Computed shear modulus, formation energy, minimum optical phonon frequency and longitudinal speed of sound for crystals that contain silver

The following table gives shear modulus, formation energy, minimum optical phonon frequency and longitudinal speed of sound for 19 crystals that contain silver. The values were obtained from r2SCAN calculations performed with the unnamed plane-wave code.

```
crystal,structure,shear modulus (GPa),formation energy (eV/atom),min. optical phonon at Γ (cm⁻¹),longitudinal speed of sound (km/s)
TlAgTe,Pnma,12,-0.2621,21.8,2.5
LiAgGe,P6_3/mmc,21,-0.1204,31.0,3.9
GaInAg2S4,I-4,17,-0.6243,32.3,4.3
AgGaS2,P3m1,21,-0.5086,47.2,4.6
TiAgPt2,P-6m2,45,-0.4519,48.1,4.0
Cu2AgRu,P3m1,53,0.2969,60.4,4.9
TiAlAg,P3m1,45,-0.0404,69.6,5.3
Al2CuAg,P3m1,33,0.0017,71.1,5.0
CuAgRu,P3m1,56,0.3532,76.3,4.9
LaAg3B2,P6/mmm,50,0.4273,85.7,4.7
CuAgIrRu,P4mm,98,0.1620,92.2,4.9
AgIrWMo,Pmm2,117,0.2177,95.1,5.2
Ag3Au,Cu3Au type,30,-0.0608,96.0,3.5
ZrAg,P4/nmm,51,-0.1296,124.7,4.7
TiAlAg,I4mm,63,-0.2163,130.3,5.7
CuAgPt,half-Heusler,27,0.2220,137.2,3.8
NiCu2Ag,I4/mmm,48,0.1644,142.1,4.8
Al3CoAg,P3m1,77,-0.2422,147.8,6.5
AlCuAg,half-Heusler,9,0.1280,168.7,4.1
```

Among the crystals listed, Al3CoAg has the highest longitudinal speed of sound (6.5 km/s) and TlAgTe the lowest (2.5 km/s). As a rule, though not without exception, the crystals with a higher shear modulus also show a higher longitudinal speed of sound. The tendency does not hold for ZrAg and Al2CuAg. Although ZrAg has a higher shear modulus (51 GPa, against 33 GPa for Al2CuAg), its longitudinal speed of sound of 4.7 km/s is lower than the 5.0 km/s of Al2CuAg. Of the crystals listed, 5 contain aluminium. Their mean longitudinal speed of sound is 5.3 km/s, while that of the others is 4.3 km/s.